**Calculated surface energy and mean nearest-neighbour distance for films with (11-20) faces**

For 9 films with (11-20) faces I computed the surface energy and mean nearest-neighbour distance using PET-OMat-S as implemented in UPET. The values are collected below.

```
crystal          crystal structure    film  surface energy (J/m²)  mean nearest-neighbour distance (Å)
InAuTe2(11-20)                P3m1   9.3 Å                  0.113                                2.739
CdSnTe3(11-20)                 R3m   6.5 Å                  0.180                                2.800
CdS(11-20)                wurtzite  12.6 Å                  0.315                                2.524
Ga3Sb2As(11-20)               P3m1   8.5 Å                  0.432                                2.576
GaAlAs2(11-20)                 R3m   8.1 Å                  0.631                                2.463
FePd(11-20)                   R-3m   8.0 Å                  1.744                                2.563
ZrNbSiB(11-20)                 R3m   3.4 Å                  2.056                                2.248
FeCo(11-20)                WC type   3.6 Å                  2.421                                2.391
WMoC(11-20)                    R3m   4.5 Å                  3.062                                2.038
```

CdSnTe3(11-20) has the largest mean nearest-neighbour distance in the table, 2.800 Å, and WMoC(11-20) the smallest, 2.038 Å. On the whole, the surface energy is lower where the mean nearest-neighbour distance is larger. An exception I find is CdSnTe3(11-20), whose mean nearest-neighbour distance (2.800 Å) is larger than that of InAuTe2(11-20) (2.739 Å) while its surface energy (0.180 J/m²) is higher than that of InAuTe2(11-20) (0.113 J/m²). The mean nearest-neighbour distance hardly differs between Ga3Sb2As(11-20) (2.576 Å) and FePd(11-20) (2.563 Å), while the surface energy does, 0.432 J/m² against 1.744 J/m².